Band gaps of selected crystals of space group P3m1 that contain arsenic

The band gaps of 10 crystals of space group P3m1 that contain arsenic were calculated with HSE06, using VASP, and are collected in the table. All structures were first relaxed using PBEsol. The mean atomic mass column is obtained from the formula, not from the calculations.

| crystal | mean atomic mass (u) | band gap (eV) |
|---|---|---|
| Al4Ga2As5P | 54 | 1.91 |
| MgCoAsCl | 48 | 0.00 |
| GaBSbAs | 69 | 0.00 |
| Ga2In4Sb3As3 | 99 | 0.00 |
| CaMg2BiAs | 75 | 1.20 |
| Al2GaAs2N | 48 | 0.00 |
| Al4In2As3P3 | 55 | 1.66 |
| In3SbAs2 | 103 | 0.00 |
| ScAlAs2 | 55 | 2.26 |
| Al3Ga3SbAs5 | 66 | 0.68 |

Splitting the table, the 5 crystals that contain aluminium average 1.30 eV in band gap, while the others average 0.24 eV. In this table the mean atomic mass and the band gap show no clear relation. Calculations of this kind do not show whether all of these crystals can be made, and some exist only on paper.